For 10 crystals of space group C2/m, the volume per atom and density were calculated with PBE+D3(BJ) in GPAW and are given in the table.

| crystal | volume per atom (Å³) | density (g/cm³) |
|---|---|---|
| GaSbTeSe2 | 25.385 | 6.241 |
| Ta2Se3S2 | 21.623 | 7.273 |
| ZrHf3S8 | 21.656 | 5.643 |
| Bi4Te4SeS | 31.033 | 7.798 |
| ZrHf4Se10 | 24.269 | 7.275 |
| SbSeS | 24.058 | 5.356 |
| VWS4 | 16.902 | 5.944 |
| Zr2Hf3S10 | 21.659 | 5.308 |
| In4Se3S | 28.454 | 5.312 |
| ScAuCl4 | 25.822 | 4.113 |

Within this table, the density cannot be read from the volume per atom. Mean atomic mass divided by volume per atom gives the density. When the mass is in u and the volume in Å³, the density in g/cm³ is this quotient times 1.6605. With a volume per atom of 21.623 Å³, Ta2Se3S2 is close to Zr2Hf3S10 at 21.659 Å³. The density of Ta2Se3S2, 7.273 g/cm³, differs clearly from the 5.308 g/cm³ of Zr2Hf3S10.